# Minimum direct gaps across crystals that contain selenium

We look at 8 crystals that contain selenium. Their minimum direct gaps were calculated with PBE+D3. The code was SIESTA 5.4.2. These calculations start from structures relaxed with PBE+D3(BJ). Mean atomic mass comes from the formula alone. No calculation is needed.

```
crystal      structure  minimum direct gap (eV)  mean atomic mass (u)
BiSbTe2Se           Pm                     0.15                   133
Bi5SbTe8Se          Cm                     0.18                   151
BiSb3Te3Se3         Pm                     0.24                   119
InSe          P6_3/mmc                     0.42                    97
Ga2TeSe          P-3m1                     0.46                    87
GaInSe2             Cm                     0.54                    86
GaInSeS            R3m                     0.83                    74
Bi2SeO5           Aem2                     2.90                    72
```

Crystals with a larger minimum direct gap mostly have a lower mean atomic mass. The tendency does not hold for Bi5SbTe8Se and BiSbTe2Se. The minimum direct gap is 0.18 eV for Bi5SbTe8Se and 0.15 eV for BiSbTe2Se. The mean atomic mass is 151 u for Bi5SbTe8Se and 133 u for BiSbTe2Se, so higher for Bi5SbTe8Se. The mean minimum direct gap is 0.26 eV for the 4 crystals that contain tellurium, and 1.17 eV for the others.